Transverse speed of sound and mean nearest-neighbour distance of crystals that contain magnesium

Listed below are 14 crystals that contain magnesium together with their transverse speed of sound and mean nearest-neighbour distance. The values come from r2SCAN calculations performed in the unnamed plane-wave code.

```
crystal     structure  transverse speed of sound (km/s)  mean nearest-neighbour distance (Å)
Mg2Cd3Te5       I-4m2                              1.68                                 2.81
YMg             P-6m2                              1.70                                 3.33
YMgAg           P-62m                              1.80                                 2.92
Li2MgHg        P4/mmm                              1.90                                 2.96
Mg2Cd3S5        I-4m2                              2.23                                 2.49
MgZn2CdO4        Amm2                              2.36                                 1.99
MgSiSbAs   I2_12_12_1                              2.63                                 2.50
MgRh2O4        spinel                              3.03                                 2.01
MgZn3O4         Pm-3m                              3.80                                 2.13
MgMnF6          Fm-3m                              3.85                                 1.82
MgGa2O4           R3m                              4.12                                 1.93
MgWN2        P6_3/mmc                              4.60                                 2.13
Mg2NbO3         P-3m1                              4.98                                 2.10
Mg3ZnO4          P2/m                              5.11                                 2.10
```

- Taken as a whole, the entries with a higher transverse speed of sound show a smaller mean nearest-neighbour distance in most cases.
- A case that does not fit is the comparison of MgWN2 (transverse speed of sound 4.60 km/s, mean nearest-neighbour distance 2.13 Å) with MgZn2CdO4 (transverse speed of sound 2.36 km/s, mean nearest-neighbour distance 1.99 Å), where the higher transverse speed of sound is accompanied by a larger mean nearest-neighbour distance.
- A further exception is Mg3ZnO4 compared with MgMnF6: the transverse speed of sound of Mg3ZnO4 is higher (5.11 km/s against 3.85 km/s), yet its mean nearest-neighbour distance is larger (2.10 Å against 1.82 Å).
- The transverse speed of sound is highest for Mg3ZnO4 and lowest for Mg2Cd3Te5, with values of 5.11 km/s and 1.68 km/s respectively.
- Of the crystals in the table, 6 contain oxygen. Their mean transverse speed of sound is 3.90 km/s, while that of the rest is 2.55 km/s.